## Calculated values: minimum direct gaps of crystals of three elements

The table below lists the minimum direct gaps of 7 crystals of three elements, calculated with PBEsol in SIESTA. The calculations start from structures previously relaxed with PBE. Values of the mean atomic mass come from the chemical formula alone and are not outputs of the calculations.

\begin{tabular}{lrrr}
\hline
crystal & structure & mean atomic mass (u) & minimum direct gap (eV) \\
\hline
ZnSiO3 & R32 & 28.29 & 3.50 \\
Rb3TiF7 & P4/mbm & 39.75 & 3.13 \\
ScGaN2 & R3m & 35.67 & 2.17 \\
TlReS4 & I4\_1/amd & 86.47 & 1.07 \\
SnSeS & Imma & 76.58 & 0.39 \\
CrWO6 & Cmm2 & 41.48 & 0.86 \\
Pb2SeS & R-3m & 131.36 & 0.44 \\
\hline
\end{tabular}

Values of the minimum direct gap extend from 3.50 eV in the case of ZnSiO3 to 0.39 eV in the case of SnSeS. As a rule, though with some exceptions, the mean atomic mass is lower for crystals whose minimum direct gap is larger. Against this tendency, the mean atomic mass of Rb3TiF7 is higher than that of ScGaN2, 39.75 u as opposed to 35.67 u, even though Rb3TiF7 has the larger minimum direct gap of the two (3.13 eV as opposed to 2.17 eV). A mean minimum direct gap of 0.63 eV is found for the 3 crystals that contain sulfur, against 2.42 eV for all others in the table.